For 10 sheets that contain molybdenum, work function, energy above the bulk, mean nearest-neighbour distance and density of states near the Fermi level were calculated with PBE+D3(BJ) using the unnamed plane-wave code and are tabulated below.

| crystal | form | work function (eV) | energy above the bulk (J/m²) | mean nearest-neighbour distance (Å) | DOS within 0.2 eV of the Fermi level (states/eV per atom) |
|---|---|---|---|---|---|
| Cr2MoS6 | single layer | 5.48 | 0.574 | 2.28 | 0.570 |
| VMoS4 | 2 layers | 5.97 | 0.607 | 2.35 | 0.539 |
| ReMoS4 | single layer | 4.51 | 0.575 | 2.39 | 0.505 |
| ReMo4S10 | single layer | 4.27 | 0.561 | 2.39 | 0.366 |
| ReW2MoS8 | 2 layers | 4.08 | 0.608 | 2.40 | 0.449 |
| NbWMo2S8 | single layer | 5.81 | 0.591 | 2.41 | 0.322 |
| NbMoS4 | 2 layers | 6.05 | 0.619 | 2.42 | 0.496 |
| Ta4MoS10 | 2 layers | 5.89 | 0.579 | 2.45 | 0.496 |
| ReMoSe4 | 2 layers | 4.16 | 0.606 | 2.51 | 0.425 |
| MoTe2 | single layer | 4.43 | 0.578 | 2.73 | 0.259 |

A larger mean nearest-neighbour distance tends to go with a lower density of states near the Fermi level, with some exceptions. The trend does not hold for NbMoS4 and ReMo4S10. NbMoS4 has the larger mean nearest-neighbour distance, 2.42 Å against 2.39 Å, but its density of states near the Fermi level is higher, 0.496 states/eV per atom against 0.366 states/eV per atom. At 0.570 states/eV per atom, the density of states near the Fermi level of Cr2MoS6 is the highest density of states near the Fermi level in the table. At 0.259 states/eV per atom, that of MoTe2 is the lowest density of states near the Fermi level. For ReW2MoS8 the mean nearest-neighbour distance is 2.40 Å and the density of states near the Fermi level 0.449 states/eV per atom, for NbWMo2S8 they are 2.41 Å and 0.322 states/eV per atom. Similar mean nearest-neighbour distance, clearly different density of states near the Fermi level.